Table of density and volume per atom for crystals that contain antimony

For 7 crystals that contain antimony, density and volume per atom were calculated with PET-OMAD-S using UPET 0.3.1 and are tabulated below. Mean atomic masses follow from the formulas, not from the calculations.

| crystal | mean atomic mass (u) | density (g/cm³) | volume per atom (Å³) |
|---|---|---|---|
| Cu3SbSe4 (P-43m) | 79 | 6.518 | 20.007 |
| Li2PdSb (F-43m) | 61 | 6.444 | 15.593 |
| InSbAsP (Pmm2) | 86 | 6.394 | 22.236 |
| RbSb2 (cubic Laves) | 110 | 5.747 | 31.686 |
| AlIn3Sb2As2 (Pm) | 96 | 5.314 | 29.872 |
| KSbO3 (R-3) | 42 | 4.483 | 15.473 |
| MgGeSbP (R3m) | 62 | 3.945 | 26.273 |

Where the mean atomic mass is higher, the volume per atom is mostly larger as well. Cu3SbSe4 is an exception: its mean atomic mass is higher than that of MgGeSbP (79 u against 62 u), yet its volume per atom is smaller (20.007 Å³ against 26.273 Å³). The volume per atom is largest for RbSb2 (31.686 Å³) and smallest for KSbO3 (15.473 Å³).